Calculated band gap and effective electron mass of crystals of space group Fm-3m

Listed are 9 crystals of space group Fm-3m with their band gap and effective electron mass, as calculated by PBEsol in GPAW. Mean atomic masses are given for reference and were obtained from the formulae, not from the calculations.

<table>
<tr><th>crystal</th><th>band gap (eV)</th><th>mean atomic mass (u)</th><th>electron mass (mₑ)</th></tr>
<tr><td>Cs2LuAgI6</td><td>2.0</td><td>131.0</td><td>0.212</td></tr>
<tr><td>Rb2LuAgI6</td><td>2.0</td><td>121.5</td><td>0.217</td></tr>
<tr><td>K2LuAgI6</td><td>2.0</td><td>112.2</td><td>0.222</td></tr>
<tr><td>Na2LuAgI6</td><td>1.9</td><td>109.0</td><td>0.322</td></tr>
<tr><td>CsRbCd2Br6</td><td>0.7</td><td>92.3</td><td>0.148</td></tr>
<tr><td>RbK2BiCl6</td><td>3.8</td><td>58.5</td><td>0.663</td></tr>
<tr><td>LuYF6</td><td>6.4</td><td>47.2</td><td>0.633</td></tr>
<tr><td>NaSr2ClO6</td><td>1.2</td><td>33.0</td><td>0.546</td></tr>
<tr><td>Na3ScF6</td><td>5.7</td><td>22.8</td><td>0.598</td></tr>
</table>

The largest effective electron mass in the table is found for RbK2BiCl6 (0.663 mₑ), the smallest for CsRbCd2Br6 (0.148 mₑ). On the whole, the mean atomic mass is lower where the effective electron mass is larger, although the tendency is not strict. The tendency does not hold for Rb2LuAgI6 compared with CsRbCd2Br6. With effective electron mass values of 0.217 mₑ and 0.148 mₑ, their mean atomic masses are 121.5 u and 92.3 u, so the mean atomic mass of Rb2LuAgI6 is higher. The series Na2LuAgI6 0.322 mₑ, K2LuAgI6 0.222 mₑ, Rb2LuAgI6 0.217 mₑ, Cs2LuAgI6 0.212 mₑ, in which one element is exchanged down its group, shows the effective electron mass falling at each step. A mean effective electron mass of 0.243 mₑ is obtained for the 4 crystals that contain iodine, compared with 0.518 mₑ for the rest.